**Table of bulk modulus and density for crystals that contain niobium**

The table lists the bulk modulus and density of 14 crystals that contain niobium. All values were calculated with PET-MAD-S 1.6 in UPET.

```
crystal,structure,bulk modulus (GPa),density (g/cm³)
TiNbSi4,F222,147.33,4.9
YNbSeN2,P-6m2,148.25,6.1
Ti2NbCN2,I4/mmm,260.87,6.2
Li2NbBiO6,R3,123.27,6.2
HfNb3Si8,C222,152.44,6.4
NbB2,P6/mmm,198.18,6.8
TaNb6P7,R-3m,144.25,6.9
TiNb3,P4/mmm,115.45,7.6
Zr4HfNbN6,Cm,216.14,8.4
Nb2Mo3,I4/mmm,151.09,9.5
Hf2TiNbN4,Imma,235.14,10.5
TaNbAsN,Cm,216.04,10.8
TaNbBiAs,Cm,134.23,11.6
TaNb3Bi4,Pmm2,122.23,11.7
```

The density ranges from 4.9 g/cm³ for TiNbSi4 to 11.7 g/cm³ for TaNb3Bi4. There is no clear link between the bulk modulus and the density in these data. A close bulk modulus does not imply a close density. For YNbSeN2 the values are 148.25 GPa and 6.1 g/cm³. For Nb2Mo3 they are 151.09 GPa and 9.5 g/cm³.